# Calculated Young's modulus and elastic constant C44 of crystals that contain bromine

We calculated the Young's modulus and elastic constant C44 of 14 crystals that contain bromine with PBE as implemented in the unnamed code, and the table that follows reports the values obtained.

```
crystal       structure  Young's modulus (GPa)  C44 (GPa)
RbKBr2           P4/mmm                   17.1        3.0
Cs2Rb2BrCl3        P4mm                   17.5        3.6
TlBr          rock salt                   17.1        3.7
Cs2PtBr3Cl3         R3m                   11.7        4.3
CsRbPtBr3Cl3        R3m                   12.4        4.5
Ca2BrCl3          P-6m2                   19.2        4.5
Rb2PtBr3Cl3         R3m                   13.6        4.9
Ag3Br2Cl          P-3m1                   22.0        8.4
K3IBr2            P-3m1                   17.3        9.3
Ag3IBr2           P-3m1                   25.0        9.3
Ag3Br2F           P-3m1                   20.2       10.3
Na4LiBr5         I4/mmm                   29.6       10.6
Na4MgTe2Br2      I4/mmm                   33.5       11.8
Hf2Si2PBr          P4mm                  137.2       76.9
```

At the upper end of the elastic constant C44 values stands Hf2Si2PBr with 76.9 GPa, and at the lower end stands RbKBr2 with 3.0 GPa. The Young's modulus and the elastic constant C44 broadly rise together: crystals whose Young's modulus is higher usually also have a higher elastic constant C44. One pair that departs from this trend is Cs2Rb2BrCl3 and Rb2PtBr3Cl3. Although the Young's modulus of Cs2Rb2BrCl3 is higher (17.5 GPa compared with 13.6 GPa), its elastic constant C44 of 3.6 GPa is lower than the 4.9 GPa found for Rb2PtBr3Cl3.